Data brief on point defects in crystals that contain caesium: maximum shift of a host atom, defect formation energy, maximum atomic spin moment and maximum gap near the Fermi level

Below are the maximum shift of a host atom, defect formation energy, maximum atomic spin moment and maximum gap near the Fermi level of 9 point defects in crystals that contain caesium, each calculated with PBEsol using VASP.

```
crystal,crystal structure,defect,max. shift of a host atom (Å),defect formation energy (eV),max. spin moment of an atom (μB),max. gap near the Fermi level (eV)
Cs2ClF,R-3m,"Cs vacancy, −1.2% biaxial strain in the (0001) plane, cell of 27 atoms",0.4,5.0,0.12,5.163
CsNiCl3,P6_3/mmc,"Cs vacancy, cell of 29 atoms",0.1,4.2,1.28,0.760
CsCaF3,cubic perovskite,"Cs vacancy, cell of 34 atoms",0.1,6.5,0.05,7.092
Cs3HF2,Immm,"Cs vacancy (site 2 of 2), cell of 29 atoms",0.3,2.8,0.08,3.488
CsI,rock salt,"Cs vacancy, cell of 31 atoms",0.1,4.5,0.08,3.952
CsRbSnCl6,F-43m,"Rb vacancy, cell of 35 atoms",0.1,5.4,0.03,2.519
Cs2Se,Pnma,"H interstitial, cell of 25 atoms",0.1,1.4,0.18,1.134
Cs2NiO2,I4/mmm,"Ni interstitial, cell of 26 atoms",0.8,2.1,1.33,0.281
CsRbB2C14,Imm2,"B vacancy, cell of 35 atoms",0.3,6.8,0.44,1.038
```

As a rule, the maximum gap near the Fermi level is smaller where the maximum atomic spin moment is larger, with some exceptions. I note an exception in the Cs vacancy in Cs2ClF and the Rb vacancy in CsRbSnCl6. The maximum atomic spin moment is 0.12 μB for the Cs vacancy in Cs2ClF and 0.03 μB for the Rb vacancy in CsRbSnCl6, and the maximum gap near the Fermi level is 5.163 eV and 2.519 eV, so the maximum gap near the Fermi level of the Cs vacancy in Cs2ClF is larger. For the 3 entries that contain fluorine, the mean maximum atomic spin moment comes to 0.08 μB. For the others it is 0.56 μB. Neutral defects only. The energies assume atoms are exchanged with the pure elements.